Crystals of two elements: minimum optical phonon frequency, volume per atom and density of states near the Fermi level

The table lists minimum optical phonon frequency, volume per atom and density of states near the Fermi level for 10 crystals of two elements. All values were calculated with SOGGA in VASP.

```
crystal               min. optical phonon at Γ (cm⁻¹)  volume per atom (Å³)  DOS within 0.2 eV of the Fermi level (states/eV per atom)
NbN (WC type)                                     533                  10.6                                                       0.12
V3W (Fm-3m)                                       210                  13.6                                                       1.34
Nb3W (Fm-3m)                                      170                  16.8                                                       1.05
CoSn (NiAs type)                                  153                  16.3                                                       0.97
TaNb3 (Fm-3m)                                     147                  17.4                                                       1.42
In2Pt (antifluorite)                              142                  21.3                                                       0.37
Cd2Pt (antifluorite)                              130                  21.0                                                       0.31
PdSn (NiAs type)                                  116                  19.5                                                       0.44
PtPb2 (fluorite)                                   98                  24.8                                                       0.48
PtSn (NiAs type)                                   81                  19.8                                                       0.35
```

Sorting by minimum optical phonon frequency gives a rough picture of the volume per atom. Crystals with a higher minimum optical phonon frequency mostly have a smaller volume per atom. The tendency does not hold for every pair. For In2Pt, the minimum optical phonon frequency is higher than for PdSn (142 cm⁻¹ and 116 cm⁻¹), but the volume per atom is larger (21.3 Å³ and 19.5 Å³). Averaged over the 3 crystals that contain niobium, the minimum optical phonon frequency is 283 cm⁻¹. Averaged over the others, it is 133 cm⁻¹.